# Calculated Poisson's ratio, Young's modulus and lattice parameter a for crystals with the spinel structure that contain selenium

I calculated the Poisson's ratio, Young's modulus and lattice parameter a of 7 crystals with the spinel structure that contain selenium with PET-OMat-S in UPET, and the results are in the table below.

```
crystal	Poisson's ratio	Young's modulus (GPa)	a (Å)
Cr2NiSe4	0.390	50	10.2964
Sc2FeSe4	0.381	43	11.0318
In2CdSe4	0.372	39	11.5819
Y2CdSe4	0.345	48	11.8054
Cr2CdSe4	0.339	64	10.8649
Al2CdSe4	0.323	68	10.9674
ZnFe2Se4	0.309	75	10.2364
```

The lowest Young's modulus belongs to In2CdSe4, at 39 GPa. The highest belongs to ZnFe2Se4, at 75 GPa. Crystals with a higher Young's modulus mostly have a lower Poisson's ratio. Compare Cr2NiSe4 and In2CdSe4: the Young's modulus is higher for Cr2NiSe4 (50 GPa, against 39 GPa), but the Poisson's ratio is higher (0.390, against 0.372).